### The maximum shift of a host atom and outward shift of the neighbours of point defects in crystals that contain titanium as calculated

Here we gather the calculated maximum shift of a host atom and outward shift of the neighbours of 14 point defects in crystals that contain titanium. Every value was obtained with PBE+D3(BJ) using VASP.

| crystal | crystal structure | defect | max. shift of a host atom (Å) | mean outward shift of neighbours (Å) |
|---|---|---|---|---|
| TiSnTe2S2 | P3m1 | S vacancy (next to 3 Ti), cell of 23 atoms | 0.3 | 0.329 |
| Hf2Ti2TeSe7 | Cm | Hf-on-Ti antisite (site 1 of 2), cell of 24 atoms | 0.1 | 0.071 |
| TiPt2Se4S2 | P3m1 | Ti-on-Pt antisite (next to 3 S and 3 Se), cell of 36 atoms | 0.1 | 0.047 |
| HfTiSe2S2 | P-3m1 | Se-on-S antisite, cell of 24 atoms | 0.0 | 0.041 |
| TiMoSeS3 | P3m1 | Se-on-S antisite (site 2 of 3), cell of 24 atoms | 0.0 | 0.027 |
| Hf2TiSe6 | P-3m1 | Se vacancy (site 1 of 3), cell of 35 atoms | 0.0 | 0.013 |
| ZrTiS4 | P-3m1 | Ti vacancy, cell of 23 atoms | 0.1 | 0.006 |
| TiMoS4 | P-6m2 | Ti vacancy, cell of 23 atoms | 1.0 | −0.013 |
| TiWTe2S2 | P-6m2 | W-on-Ti antisite, cell of 24 atoms | 0.0 | −0.023 |
| TiSnSeS3 | P3m1 | Se-on-Sn antisite, cell of 24 atoms | 0.0 | −0.030 |
| TiSnTeS3 | P3m1 | Ti vacancy, cell of 23 atoms | 0.3 | −0.045 |
| TiSeS | P-3m1 | Ti vacancy (next to 6 Se), cell of 23 atoms | 0.1 | −0.049 |
| TiNbSnS6 | P3m1 | Ti-on-Sn antisite, cell of 36 atoms | 0.1 | −0.092 |
| TiSnS4 | P-3m1 | S-on-Sn antisite, −1.2% biaxial strain in the (0001) plane, cell of 24 atoms | 0.1 | −0.106 |

Knowing the outward shift of the neighbours of a crystal in this table tells us little about its maximum shift of a host atom, since the two are not related in any evident way. The 4 crystals that contain tellurium have a mean outward shift of the neighbours of 0.083 Å, compared with −0.016 Å for the remaining ones.